### The band gaps of crystals with the wurtzite structure

The table below lists the band gaps of 10 crystals with the wurtzite structure, as calculated with PBEsol in Elk. Before these calculations, the structures had been relaxed using r2SCAN. Unlike the other columns, the mean atomic mass was taken from the formula rather than calculated.

\begin{tabular}{lrr}
\hline
crystal & band gap (eV) & mean atomic mass (u) \\
\hline
BP & 0.869 & 20.9 \\
InSb & 0.000 & 118.3 \\
GaAs & 0.394 & 72.3 \\
SiGe & 0.357 & 50.4 \\
AlN & 4.163 & 20.5 \\
GaP & 1.278 & 50.3 \\
SiC & 2.125 & 20.0 \\
GaN & 1.852 & 41.9 \\
ZnTe & 1.156 & 96.5 \\
InN & 0.000 & 64.4 \\
\hline
\end{tabular}

Each step down the group in the series GaN 1.852 eV, GaP 1.278 eV, GaAs 0.394 eV brought a decrease in the band gap. A lower mean atomic mass was usually found in the crystals whose band gap was larger. Compared with SiGe, ZnTe had a larger band gap, 1.156 eV against 0.357 eV, and yet a higher mean atomic mass, 96.5 u against 50.4 u, contrary to the tendency. Averaged over the 3 crystals that contain nitrogen, the band gap was 2.005 eV, and over the remaining ones 0.883 eV.